Results for crystals of space group I-42d: volume per atom, effective hole mass and birefringence

This table holds calculated volume per atom, effective hole mass and birefringence for 10 crystals of space group I-42d. The method was PBEsol, run in VASP.

```
crystal,volume per atom (Å³),hole mass (mₑ),"birefringence, extraordinary less ordinary index"
Be2SeS,15.495,0.5,0.00
TiCdN2,13.691,0.9,0.06
LiGaS2,19.696,0.6,0.07
Mg2ZrO4,13.530,1.6,-0.04
YGaN2,12.997,1.0,-0.22
AgPN2,10.870,1.3,-0.07
CaLa2S4,22.416,0.8,0.01
LiInS2,22.396,0.6,0.07
LiAlTe2,29.537,0.4,0.07
GeSe2,26.826,0.4,0.10
```

In most pairs of crystals, the one with the higher birefringence also has the larger volume per atom. LiGaS2 and CaLa2S4 break the tendency. With 0.07, the birefringence of LiGaS2 is higher than the 0.01 of CaLa2S4. Its volume per atom, 19.696 Å³, is smaller than the 22.416 Å³ of CaLa2S4. GeSe2 has the highest birefringence in the table, at 0.10. YGaN2 has the lowest, at -0.22. Averaged over the 3 crystals that contain nitrogen, the birefringence is -0.08. Averaged over the others, it is 0.04.